## Calculated work function and density of states near the Fermi level: films that contain niobium

The table below collects the work function and density of states near the Fermi level for 14 films that contain niobium, computed with r2SCAN in the unnamed plane-wave code. Before any of these calculations, the crystal structures had been relaxed with PBEsol, which is another method.

\begin{tabular}{lrrrr}
\hline
crystal & crystal structure & film & work function (eV) & DOS within 0.2 eV of the Fermi level (states/eV per atom) \\
\hline
NbW2SiGe5(010) & Cm & 9.3 Å & 4.261 & 0.64 \\
NbSn2(010) & Fddd & 4.9 Å & 3.987 & 0.67 \\
Hf2Ti2NbN5(010) & Imm2 & 6.6 Å & 2.418 & 0.42 \\
Nb2N(10-10) & P-31m & 9.1 Å & 3.817 & 0.64 \\
Hf2TiNbC4(010) & C2/m & 4.8 Å & 3.741 & 0.44 \\
TaNbC2(010) & C2/m & 6.3 Å & 4.056 & 0.39 \\
TiNbAl2Ru4(11-20) & R-3m & 8.6 Å & 4.587 & 0.51 \\
TiNbGe4(110) & F222 & 8.6 Å & 4.105 & 0.63 \\
TiTa2NbO8(010) & Imm2 & 3.4 Å & 4.770 & 0.36 \\
ZrTi2NbN4(11-20) & R3m & 4.6 Å & 3.187 & 0.57 \\
Ti3NbCN3(11-20) & R3m & 4.5 Å & 3.413 & 0.46 \\
Ta2Nb3WC3(11-20) & – & 9 Å, W at the surface & 3.717 & 0.65 \\
Ta2NbTe6(010) & C2/m & 5.4 Å & 5.235 & 0.60 \\
ZrTiNbN3(11-20) & P3m1 & 7.7 Å & 3.037 & 0.47 \\
\hline
\end{tabular}

If we look down the density of states near the Fermi level column, NbSn2(010) has the highest density of states near the Fermi level, 0.67 states/eV per atom, while TiTa2NbO8(010) has the lowest density of states near the Fermi level, 0.36 states/eV per atom. As for density of states near the Fermi level and work function, I can't see a clear link between them in these numbers.